Let's start with the table. It has 12 point defects in crystals that contain silicon, and the density of states near the Fermi level, change in volume per atom and distance to the site's neighbours for each come from calculations with optB88-vdW in CP2K.

<table>
<tr><th>crystal</th><th>crystal structure</th><th>defect</th><th>DOS within 0.4 eV of the Fermi level (states/eV per atom)</th><th>change in volume (%)</th><th>mean distance to neighbours (Å)</th></tr>
<tr><td>Si9GeC2</td><td>Cm</td><td>Al-doped, cell of 24 atoms</td><td>0.119</td><td>0.409</td><td>1.976</td></tr>
<tr><td>Si2GeSn</td><td>P3m1</td><td>Bi-doped, cell of 32 atoms</td><td>0.124</td><td>1.202</td><td>2.784</td></tr>
<tr><td>Pd4Pt2Si3</td><td>Amm2</td><td>16.7% Sb</td><td>0.237</td><td>5.652</td><td>2.697</td></tr>
<tr><td>CaIn2Si2</td><td>P4mm</td><td>16.7% La</td><td>0.237</td><td>0.556</td><td>3.306</td></tr>
<tr><td>HfTiSi4</td><td>Amm2</td><td>5% Ga</td><td>0.255</td><td>0.439</td><td>2.691</td></tr>
<tr><td>PtSi</td><td>Pnma</td><td>25% Ag</td><td>0.316</td><td>3.754</td><td>2.786</td></tr>
<tr><td>NbSi2</td><td>P6_422</td><td>5.56% As</td><td>0.329</td><td>0.701</td><td>2.919</td></tr>
<tr><td>NiPtSi2</td><td>P4mm</td><td>25% Au</td><td>0.348</td><td>1.795</td><td>2.567</td></tr>
<tr><td>Ni4Pt3SiGe3</td><td>P3m1</td><td>11.1% Sb</td><td>0.411</td><td>1.583</td><td>2.679</td></tr>
<tr><td>CoSi2</td><td>fluorite</td><td>Na-doped, cell of 24 atoms</td><td>0.454</td><td>3.005</td><td>2.480</td></tr>
<tr><td>LaPd2Si2</td><td>I4/mmm</td><td>10% Al, +1.5% biaxial strain in the (001) plane</td><td>0.540</td><td>0.562</td><td>2.541</td></tr>
<tr><td>Ti3PdSi4</td><td>Pm</td><td>6.25% Bi</td><td>0.551</td><td>4.170</td><td>2.890</td></tr>
</table>

Among these crystals, CaIn2Si2 with 16.7% La has the largest distance to the site's neighbours, 3.306 Å, while Al-doped Si9GeC2 has the smallest, 1.976 Å. Knowing the change in volume per atom of a crystal in this table doesn't really tell you much about its distance to the site's neighbours. The 3 crystals that contain germanium have a mean distance to the site's neighbours of 2.480 Å, and the rest have one of 2.764 Å.